Table of surface energy, band gap, density of states near the Fermi level and work function for films with (11-20) faces

For 10 films with (11-20) faces I have put together the surface energy, band gap, density of states near the Fermi level and work function below. None of these numbers are measured. They come from PBE calculations run in Quantum ESPRESSO.

```
crystal,crystal structure,film,surface energy (J/m²),band gap (eV),DOS within 0.2 eV of the Fermi level (states/eV per atom),work function (eV)
RuMoN2(11-20),P6_3/mmc,4.3 Å,1.8,0.0,0.813,4.33
Al3Cu(11-20),R-3m,5.7 Å,1.0,0.0,0.415,4.21
Si3C(11-20),P3m1,5.1 Å,0.9,0.0,0.483,5.12
Ti4C3N(11-20),R-3m,4.6 Å,3.5,0.0,0.506,3.92
Ni2AsI(11-20),P-6m2,7.5 Å,0.2,0.0,0.626,4.61
Ti2BrN(11-20),P-6m2,6.2 Å,0.5,0.0,0.932,3.47
TaNbAsP(11-20),P3m1,8.4 Å,2.2,0.0,0.587,4.18
TaVN2(11-20),P-6m2,5.7 Å,2.9,0.0,0.746,4.22
Co2Rh(11-20),CdI2 type,3.9 Å,2.3,0.0,1.491,4.39
HfTaO4(11-20),R-3m,7.1 Å,0.9,0.0,0.396,2.84
```

Ti4C3N(11-20) has the highest surface energy in the table, at 3.5 J/m². The lowest surface energy belongs to Ni2AsI(11-20), at 0.2 J/m². Knowing the density of states near the Fermi level of a crystal here tells you little about its surface energy.